For each of 12 point defects in crystals that contain chlorine, the table gives the maximum atomic spin moment and gap between filled and empty levels as calculated with r2SCAN in VASP 6.6.1. Before the calculations reported here, each structure was relaxed using PBE.

```
crystal    crystal structure                                                            defect  max. spin moment of an atom (μB)  gap between filled and empty levels (eV)
CsRbCl2O6                R3m                        Cl vacancy (site 2 of 2), cell of 29 atoms                               0.4                                     1.798
MgCl2               P4_2/mnm  S-doped, −1% biaxial strain in the (001) plane, cell of 24 atoms                               0.5                                     1.762
LiCl               rock salt                                      Cl vacancy, cell of 53 atoms                               0.0                                     1.052
CsK3Cl4                Pm-3m                        Cl vacancy (next to 6 K), cell of 31 atoms                               0.0                                     0.569
PbICl                   Pnma                                        Te-doped, cell of 24 atoms                               0.4                                     0.224
RbNiCl3             P6_3/mmc                                 Ni interstitial, cell of 31 atoms                               1.6                                     0.127
NaLiCl2O8               Amm2                                         S-doped, cell of 24 atoms                               0.2                                     0.084
RbVCl3              P6_3/mmc                                                           16.7% S                               2.3                                     0.000
Rb2TiCl6               Fm-3m                                         W-doped, cell of 36 atoms                               1.7                                     0.000
ScAlCl6                  R-3                                        Hg-doped, cell of 32 atoms                               0.1                                     0.000
AlCl3                      –                                 Cd-doped, sheet, cell of 32 atoms                               0.1                                     0.000
Cs2Rb2PCl               R-3m                                        Se-doped, cell of 24 atoms                               0.1                                     0.000
```

Sorting by maximum atomic spin moment does not bring the values of gap between filled and empty levels into any recognizable order.